# Table of formation energy and lattice parameter b for crystals of space group C2/c that contain silicon

For 6 crystals of space group C2/c that contain silicon I calculated the formation energy and lattice parameter b with PET-OMat-S, using UPET 0.3.1. The results are in the table below.

\begin{tabular}{lrr}
\hline
crystal & formation energy (eV/atom) & b (Å) \\
\hline
Si6Sn5 & 0.335 & 8.8986 \\
ZrSiGe & -0.550 & 8.8852 \\
HfSiGe & -0.447 & 8.8126 \\
TiSiGe & -0.467 & 8.4717 \\
Si2Ge & 0.019 & 6.7807 \\
NaLiSi2 & 0.251 & 6.5704 \\
\hline
\end{tabular}

The highest formation energy in the table belongs to Si6Sn5 (0.335 eV/atom), the lowest to ZrSiGe (−0.550 eV/atom). Between lattice parameter b and formation energy there is no clear pattern in this table.